Maximum gap near the Fermi level and maximum shift of a host atom in a set of point defects in crystals that contain scandium

The table below gives the maximum gap near the Fermi level and maximum shift of a host atom of 13 point defects in crystals that contain scandium, calculated with PBEsol in VASP 6.6.1.

```json
[
  {"crystal": "YScSi2O7", "crystal structure": "C2", "defect": "Si interstitial, cell of 34 atoms", "max. gap near the Fermi level (eV)": 2.007, "max. shift of a host atom (Å)": 1.3},
  {"crystal": "Ba2ScCuO4", "crystal structure": "P4/mmm", "defect": "Sc interstitial, cell of 33 atoms", "max. gap near the Fermi level (eV)": 0.776, "max. shift of a host atom (Å)": 0.9},
  {"crystal": "YScNb2O8", "crystal structure": "P2", "defect": "Y-on-Nb antisite (6-fold site), cell of 24 atoms", "max. gap near the Fermi level (eV)": 2.625, "max. shift of a host atom (Å)": 0.7},
  {"crystal": "Sc2GaIn2N5", "crystal structure": "R3m", "defect": "Ga-on-In antisite (site 1 of 2), cell of 30 atoms", "max. gap near the Fermi level (eV)": 1.609, "max. shift of a host atom (Å)": 0.4},
  {"crystal": "ScInSi2O7", "crystal structure": "C2", "defect": "O vacancy (site 4 of 4), cell of 32 atoms", "max. gap near the Fermi level (eV)": 2.520, "max. shift of a host atom (Å)": 0.3},
  {"crystal": "LaLuSc2Se6", "crystal structure": "P3m1", "defect": "La-on-Sc antisite (site 1 of 2), cell of 30 atoms", "max. gap near the Fermi level (eV)": 0.780, "max. shift of a host atom (Å)": 0.2},
  {"crystal": "ScAl2InO6", "crystal structure": "R3", "defect": "In-on-Al antisite (site 2 of 2), cell of 40 atoms", "max. gap near the Fermi level (eV)": 3.397, "max. shift of a host atom (Å)": 0.2},
  {"crystal": "ScAlIn2O6", "crystal structure": "P-6m2", "defect": "In-on-Al antisite, cell of 40 atoms", "max. gap near the Fermi level (eV)": 2.042, "max. shift of a host atom (Å)": 0.2},
  {"crystal": "ScAlMgO4", "crystal structure": "R3m", "defect": "Al-on-Sc antisite, cell of 28 atoms", "max. gap near the Fermi level (eV)": 3.593, "max. shift of a host atom (Å)": 0.2},
  {"crystal": "ScAlN2", "crystal structure": "R-3m", "defect": "H interstitial, cell of 29 atoms", "max. gap near the Fermi level (eV)": 0.814, "max. shift of a host atom (Å)": 0.1},
  {"crystal": "La2YScO6", "crystal structure": "Amm2", "defect": "O vacancy (next to 2 Sc), cell of 29 atoms", "max. gap near the Fermi level (eV)": 2.215, "max. shift of a host atom (Å)": 0.1},
  {"crystal": "ScGa2InO6", "crystal structure": "R3", "defect": "Ga-on-Sc antisite, cell of 40 atoms", "max. gap near the Fermi level (eV)": 2.504, "max. shift of a host atom (Å)": 0.1},
  {"crystal": "YSc3InN5", "crystal structure": "R3m", "defect": "Y-on-Sc antisite (site 2 of 3), cell of 30 atoms", "max. gap near the Fermi level (eV)": 0.416, "max. shift of a host atom (Å)": 0.1}
]
```

In this table the maximum gap near the Fermi level and the maximum shift of a host atom vary without any obvious connection to one another. Splitting the table, the 9 entries that contain oxygen average 2.409 eV in maximum gap near the Fermi level, compared with 0.905 eV for the others.